A table of effective hole mass and effective electron mass for crystals that contain tin

For 18 crystals that contain tin we list here the effective hole mass and effective electron mass, which were obtained from calculations with PBE, carried out in CP2K. The crystal structures used here had been relaxed beforehand with PBEsol.

```
crystal         structure  hole mass (mₑ)  electron mass (mₑ)
HfTiSn2O8           I-42m            3.53                0.47
SnSiO4             C222_1            3.35                0.55
SnC2O6               C222            2.43                0.64
Cd2GeSnO6              R3            2.07                0.16
Hf2SiSnO8              Pm            1.91                0.44
SnC5N8                I-4            1.70                1.20
Sr3HfSn2O9         P4/mmm            1.67                0.27
HfGe2SnO6          P4/mmm            1.63                0.29
SnSiO4               C2/m            1.60                0.28
GeSn3O8              C2/m            1.57                0.17
HfSi2Ge3Sn2O16       Pmm2            1.57                0.27
GeSn3O8              Cmmm            1.55                0.16
Sr2HfSnO6          P4/mmm            1.28                0.32
MgGe2SnN4              Cm            0.80                0.57
Si7SnC8               R3m            0.61                0.45
Sn3TeSe3S2             R3            0.61                0.29
MgZnSn2Se4             Pm            0.50                0.28
Zr2HfSn3O9           Cmmm            0.40                0.35
```

The effective electron mass and the effective hole mass of these crystals do not appear to be related in any clear way. Among the 3 crystals that contain carbon, the effective electron mass is 0.76 mₑ on average, while the remaining crystals give a mean of 0.32 mₑ.